Using VASP with r2SCAN, I obtained density of states near the Fermi level and formation energy for 19 crystals of three elements. These are listed in the table. I did not calculate the mean atomic mass. It is taken from the formula of each crystal.

```
crystal          structure  DOS within 0.2 eV of the Fermi level (states/eV per atom)  formation energy (eV/atom)  mean atomic mass (u)
YbPd2Pb2            I4/mmm                                                       0.42                      -0.464                 160.1
MgZnAu6             P4/mmm                                                       0.30                      -0.261                 158.9
TaNbW                 Amm2                                                       0.94                      -0.043                 152.6
Ir4SiGe               R-3m                                                       0.82                      -0.291                 144.9
AgSnPb                Fmmm                                                       0.38                       0.080                 144.6
Nb2NiPt               P2/m                                                       0.94                      -0.390                 109.9
MgCdAg2            Heusler                                                       0.25                      -0.151                  88.1
GeSn2C                  Cm                                                       0.06                       0.545                  80.5
Lu2MgC2              P-3m1                                                       0.04                      -0.181                  79.7
ZrWN2                P-6m2                                                       0.11                      -0.894                  75.8
Al4Sb3P               Cmmm                                                       0.46                       0.250                  63.0
Y4TaN5                  I4                                                       0.24                      -1.834                  60.7
BaNbO3    cubic perovskite                                                       0.26                      -3.169                  55.6
Ti2TaN3                 Cm                                                       0.65                      -1.517                  53.1
NbVC                  P3m1                                                       0.40                      -0.552                  52.0
HfV2Si6               C222                                                       0.28                      -0.405                  49.9
Ti3SbO2              P-3m1                                                       0.79                      -1.707                  49.6
ZrNbF6               Fm-3m                                                       1.09                      -3.216                  37.3
TiAlN2                R-3m                                                       0.33                      -1.620                  25.7
```

The density of states near the Fermi level and the formation energy do not appear to be related in any clear way here. Averaged over the 5 crystals that contain niobium, the density of states near the Fermi level is 0.73 states/eV per atom, against 0.37 states/eV per atom for the remaining ones.